Using GPAW, the band gaps of the 6 crystals that contain chlorine collected in this table were computed with LDA. Prior to computing the properties, each structure was relaxed with PBE. Unlike the other columns, the mean atomic mass comes from the formula alone, not from the calculations.

```
crystal             band gap (eV)  mean atomic mass (u)
Cs2TlBiCl6 (Fm-3m)           1.99                 89.19
YH2Cl (P6/mmm)               0.00                 31.59
Cs3RbCl4 (Cmmm)              4.52                 78.25
LaH2Cl (P6/mmm)              1.46                 44.09
KSnAsCl2 (P-6m2)             0.00                 60.73
ScH2Cl (P6/mmm)              0.00                 20.61
```

- In most cases, a larger band gap goes together with a higher mean atomic mass.
- An exception is Cs3RbCl4: its band gap (4.52 eV) is larger than that of Cs2TlBiCl6 (1.99 eV), yet its mean atomic mass, 78.25 u, is lower than that of Cs2TlBiCl6 (89.19 u).
- On average, crystals that contain hydrogen (3 of them) show a band gap of 0.49 eV, and the others one of 2.17 eV.

As is usual for LDA, the calculated band gaps tend to be smaller than measured ones.